Distance to the site's neighbours, maximum gap near the Fermi level and change in volume per atom across point defects in crystals that contain gallium

Below are distance to the site's neighbours, maximum gap near the Fermi level and change in volume per atom of 9 point defects in crystals that contain gallium. The values come from PBEsol calculations run in the unnamed plane-wave code.

```
crystal     crystal structure                      defect  mean distance to neighbours (Å)  max. gap near the Fermi level (eV)  change in volume (%)
Ga2O3                    C2/m   N-doped, cell of 30 atoms                             1.93                               1.107                  0.77
Ga7SbAs3P3               Imm2   S-doped, cell of 28 atoms                             2.45                               0.353                  0.13
AlGaO3                    R32                     16.7% F                             2.17                               2.069                  8.37
Ga2InP3                 I-4m2  Si-doped, cell of 30 atoms                             2.28                               1.322                 -2.02
AlGaAsP                    Pm  Sb-doped, cell of 48 atoms                             2.59                               1.055                  1.46
AlGa2P3                  P3m1  Pb-doped, cell of 36 atoms                             2.65                               0.855                  2.41
Ga2AsP                     Pm  Si-doped, cell of 24 atoms                             2.39                               0.753                 -0.31
Ga4AsP3                  Amm2  Zn-doped, cell of 32 atoms                             2.37                               1.076                 -0.31
InGaZnO4                  R3m  Ta-doped, cell of 28 atoms                             2.03                               1.121                  1.56
```

Crystals with a larger maximum gap near the Fermi level mostly have a smaller distance to the site's neighbours. AlGaO3 with 16.7% F and N-doped Ga2O3 break the pattern. Maximum gap near the Fermi level: 2.069 eV for AlGaO3 with 16.7% F, 1.107 eV for N-doped Ga2O3. Distance to the site's neighbours: 2.17 Å for AlGaO3 with 16.7% F, 1.93 Å for N-doped Ga2O3, so the distance to the site's neighbours of AlGaO3 with 16.7% F is larger.

Of all entries, Pb-doped AlGa2P3 shows the largest distance to the site's neighbours (2.65 Å) and N-doped Ga2O3 the smallest (1.93 Å). Mean distance to the site's neighbours: 2.04 Å for the 3 crystals that contain oxygen, 2.46 Å for the rest.